### Maximum atomic spin moments of crystals of space group P4_2/mnm from calculation

Using Quantum ESPRESSO with PBE, the maximum atomic spin moments were calculated for 7 crystals of space group P4_2/mnm, and the table below presents them side by side. While the other values are calculated, the mean atomic mass simply follows from the chemical formula of each crystal.

| crystal | max. spin moment of an atom (μB) | mean atomic mass (u) |
|---|---|---|
| MoO2 | 1.15 | 42.6 |
| Ta2NiO6 | 1.57 | 57.4 |
| CrO2 | 1.77 | 28.0 |
| Ta2VO6 | 1.93 | 56.5 |
| Li2MnF6 | 2.41 | 20.3 |
| Li2MoF6 | 1.07 | 24.9 |
| VO2 | 0.84 | 27.6 |

The maximum atomic spin moment does not appear to follow the mean atomic mass in any clear way for these crystals. The maximum atomic spin moment ranges from 0.84 μB for VO2 up to 2.41 μB for Li2MnF6, so these two crystals mark the smallest and the largest maximum atomic spin moment in the table. CrO2 and VO2 have nearly the same mean atomic mass, 28.0 u and 27.6 u, yet their maximum atomic spin moment differs clearly, at 1.77 μB and 0.84 μB respectively.